## Crystals of space group Pmc2_1 that contain tin, calculated lattice parameter b and lattice parameter a

For 8 crystals of space group Pmc2_1 that contain tin, the lattice parameter b and lattice parameter a below were calculated with PBE using the unnamed plane-wave code.

| crystal | b (Å) | a (Å) |
|---|---|---|
| Pt2SiSn | 6.4880 | 3.81 |
| NiPdSn2 | 6.3673 | 3.90 |
| MgZnSnO4 | 5.2938 | 3.24 |
| InAuSnO4 | 5.9041 | 3.24 |
| InCuSnO4 | 5.3927 | 3.26 |
| LiInSnO4 | 5.2034 | 3.23 |
| InAgSnO4 | 5.8292 | 3.26 |
| NaInSnO4 | 5.6090 | 3.24 |

The lattice parameter a is largest for NiPdSn2 and smallest for LiInSnO4, at 3.90 Å and 3.23 Å. Crystals with a larger lattice parameter b mostly have a larger lattice parameter a. InAuSnO4 is an exception: its lattice parameter b is larger than that of InCuSnO4 (5.9041 Å against 5.3927 Å), yet its lattice parameter a is smaller (3.24 Å against 3.26 Å). The lattice parameter a averages 3.25 Å among the 5 crystals that contain indium and 3.65 Å among the others.

Not all of these crystals need be makeable. Calculations of this kind do not decide that, and some exist only on paper.